**Computed shear modulus, maximum zone-centre phonon frequency without LO shift and density across crystals of space group C2/m**

For 21 crystals of space group C2/m, we calculated the shear modulus, maximum zone-centre phonon frequency without LO shift and density with PET-OMat-S as implemented in UPET.

```
crystal	shear modulus (GPa)	max. phonon at Γ, no LO shift (cm⁻¹)	density (g/cm³)
CrMoB8	229.2	865.4	4.9
Ta7NbC8	175.1	652.2	13.4
CrNiB8	154.8	894.7	4.3
Ta6C5	152.1	699.6	14.3
Ti3V3C2N4	146.5	680.7	5.6
Sc5AlN6	144.5	680.7	4.2
Sc5Al3N8	139.9	696.4	4.2
Sc5GaN6	125.9	649.1	4.6
VMo3N2	122.1	645.4	8.5
Sc3Ga2N5	115.8	602.5	5.2
V3CrO8	103.5	631.4	4.5
Co6Ru	93.2	235.9	9.5
Fe3CoPt4	89.5	236.2	15.1
ScBiN2	86.3	517.5	8.2
La2Sc2InN5	70.3	548.7	6.3
NiWSi4	59.8	398.5	6.8
Co2AuBiO4	58.7	585.5	9.9
Co2Ni3Si10	47.6	393.1	4.9
Ni2Ag3	36.6	236.1	9.8
Ti2SiTe6	11.4	270.5	5.7
CsYMg8	10.9	254.9	2.3
```

Across the table, the shear modulus spans from 10.9 GPa for CsYMg8 up to 229.2 GPa for CrMoB8. The shear modulus mostly increases with the maximum zone-centre phonon frequency without LO shift, so a higher maximum zone-centre phonon frequency without LO shift usually means a higher shear modulus.

The tendency does not hold for Co2AuBiO4 and Co6Ru. Although Co2AuBiO4 has a higher maximum zone-centre phonon frequency without LO shift, 585.5 cm⁻¹ compared with 235.9 cm⁻¹, its shear modulus of 58.7 GPa is lower than the 93.2 GPa of Co6Ru. The same kind of deviation occurs for Sc5Al3N8 and Ta7NbC8. Sc5Al3N8 shows the higher maximum zone-centre phonon frequency without LO shift of the two, 696.4 cm⁻¹ compared with 652.2 cm⁻¹. Its shear modulus is still lower than that of Ta7NbC8, 139.9 GPa compared with 175.1 GPa. Separating the 3 crystals that contain silicon from the rest gives mean shear modulus values of 39.6 GPa and 114.2 GPa, respectively.